The following table holds 14 crystals of space group P4mm that contain silicon together with their bulk modulus, formation energy, minimum optical phonon frequency and elastic constant C11, all calculated by me with PET-MAD-S 1.6 in UPET.

| crystal | bulk modulus (GPa) | formation energy (eV/atom) | min. optical phonon at Γ (cm⁻¹) | C11 (GPa) |
|---|---|---|---|---|
| NaSr2SiBr | 15 | −0.8157 | 46.5 | 53 |
| NaSr2SiI | 17 | −0.7203 | 44.2 | 52 |
| NaSr2SiCl | 18 | −0.8776 | 46.6 | 59 |
| La2Pd3IrSi4 | 116 | −1.0092 | 69.8 | 177 |
| YVCu2Si4 | 117 | −0.3213 | 133.6 | 179 |
| YNbCu2Si4 | 119 | −0.4224 | 130.1 | 196 |
| LaYPt4Si4 | 137 | −1.1740 | 60.7 | 209 |
| NbWSi2Ge2 | 166 | −0.1965 | 130.6 | 297 |
| Nb2Mo2Si7Ge | 169 | −0.4164 | 104.5 | 320 |
| Ta2Mo2Si7Ge | 172 | −0.3777 | 86.1 | 312 |
| Mo2Si3Ge | 182 | −0.3561 | 166.0 | 355 |
| WMoSi2Ge2 | 183 | −0.1590 | 133.7 | 346 |
| W2Si3Ge | 191 | −0.1836 | 127.0 | 356 |
| Nb2Si2CN | 223 | −0.2793 | 120.3 | 350 |

In most cases, the crystal with the higher minimum optical phonon frequency also has the higher formation energy. I note an exception in Mo2Si3Ge and W2Si3Ge: Mo2Si3Ge has the higher minimum optical phonon frequency (166.0 cm⁻¹, against 127.0 cm⁻¹ for W2Si3Ge), while its formation energy of −0.3561 eV/atom is lower than the −0.1836 eV/atom of W2Si3Ge. Likewise, La2Pd3IrSi4 has a higher minimum optical phonon frequency than NaSr2SiI (69.8 cm⁻¹ against 44.2 cm⁻¹), but I find its formation energy to be lower: −1.0092 eV/atom against −0.7203 eV/atom. Down the group, the minimum optical phonon frequency drops at every step: NaSr2SiCl 46.6 cm⁻¹, NaSr2SiBr 46.5 cm⁻¹, NaSr2SiI 44.2 cm⁻¹. In this table Mo2Si3Ge has the highest minimum optical phonon frequency, 166.0 cm⁻¹, and NaSr2SiI the lowest, 44.2 cm⁻¹.